Point defects in crystals that contain aluminium: calculated density of states near the Fermi level, change in volume per atom and substitution energy

Here I collect 15 point defects in crystals that contain aluminium and give their density of states near the Fermi level, change in volume per atom and substitution energy, each calculated with PBEsol using the unnamed code.

```
crystal    crystal structure                      defect  DOS within 0.4 eV of the Fermi level (states/eV per atom)  change in volume (%)  substitution energy (eV)
AlRu               CsCl type  Mn-doped, cell of 32 atoms                                                       0.76                  -0.3                      1.11
Al2Ni3                P4/mmm  Cu-doped, cell of 40 atoms                                                       0.63                   0.3                      0.33
Ti3Al8W                 Amm2  Zr-doped, cell of 36 atoms                                                       0.51                   1.3                     -0.12
Ga3AlAs4               Pm-3m  Cd-doped, cell of 32 atoms                                                       0.49                   1.2                      0.63
Mn3Al10             P6_3/mmc  Re-doped, cell of 26 atoms                                                       0.49                   1.9                      0.15
Al4CuW                  Cmme  Ni-doped, cell of 36 atoms                                                       0.43                   0.4                     -0.93
Al7Cu                   P2/m  Sn-doped, cell of 32 atoms                                                       0.40                   2.0                      0.68
Al2Ni3Cu3              P-4m2  Pd-doped, cell of 32 atoms                                                       0.38                   1.4                     -0.24
AlCo2Si2               P-3m1  Ir-doped, cell of 45 atoms                                                       0.33                   1.3                      0.27
MnAl12                  Im-3  Zn-doped, cell of 26 atoms                                                       0.32                  -0.5                      0.15
ZrAl3                 I4/mmm  Ta-doped, cell of 32 atoms                                                       0.28                  -1.2                      1.11
Al3Cu2                 P-3m1  Ge-doped, cell of 30 atoms                                                       0.28                   0.9                      0.87
Al5Mo                 P6_322   V-doped, cell of 36 atoms                                                       0.23                  -0.2                      0.49
AlCu                    C2/m  Pd-doped, cell of 30 atoms                                                       0.20                   0.9                     -1.28
AlGaSbP                  R3m  Ge-doped, cell of 28 atoms                                                       0.13                   0.4                      0.78
```

The change in volume per atom and the density of states near the Fermi level do not appear to be related in any clear way here. I find the highest density of states near the Fermi level for Mn-doped AlRu, 0.76 states/eV per atom, and the lowest for Ge-doped AlGaSbP, 0.13 states/eV per atom. Each defect is neutral, and its energy is taken relative to the pure elements with which atoms are exchanged.